## Calculated mean nearest-neighbour distance and surface energy for films with (100) faces

Calculated values only: mean nearest-neighbour distance and surface energy of 18 films with (100) faces, obtained with UPET at the PET-OMat-S level.

| crystal | crystal structure | film | mean nearest-neighbour distance (Å) | surface energy (J/m²) |
|---|---|---|---|---|
| SrCa5(100) | C2/m | 13.0 Å | 3.860 | 0.3 |
| TiGa3(100) | I4/mmm | 7.6 Å | 2.690 | 1.3 |
| W2Mo3(100) | C2/m | 10.5 Å | 2.662 | 3.2 |
| CaPd2Ge2(100) | I4/mmm | 4.4 Å | 2.562 | 0.8 |
| LaFeGe3(100) | I4mm | 6.5 Å | 2.533 | 1.0 |
| ScPd7As2(100) | I4/mmm | 4.0 Å | 2.513 | 1.2 |
| Ni3Ru(100) | Pmmn | 6.2 Å | 2.504 | 2.1 |
| CaCo2As2(100) | I4/mmm | 8.0 Å | 2.406 | 0.9 |
| Ga3AsP2(100) | Cmc2_1 | 17.5 Å | 2.383 | 0.6 |
| CuBiTeO(100) | P4/nmm | 6.0 Å | 2.383 | 0.4 |
| MnP(100) | Pnma | 5.2 Å | 2.294 | 2.3 |
| CaCoNiP2(100) | I-4m2 | 3.8 Å | 2.278 | 1.1 |
| CoSbS(100) | Pmn2_1 | 9.0 Å | 2.271 | 0.9 |
| LiZnPS4(100) | I-4 | 11.4 Å | 2.139 | 0.2 |
| Ti2SiC(100) | Pmn2_1 | 6.0 Å | 2.104 | 1.9 |
| Ga2AsN(100) | Pmn2_1 | 3.6 Å | 2.014 | 0.4 |
| HfTiO4(100) | P2_1 | 4.9 Å | 1.928 | 1.1 |
| VO2(100) | P4_2/mnm | 4.5 Å | 1.842 | 1.0 |

Here the surface energy gives no useful hint about the mean nearest-neighbour distance. Of all entries, SrCa5(100) has the largest mean nearest-neighbour distance (3.860 Å) and VO2(100) the smallest (1.842 Å).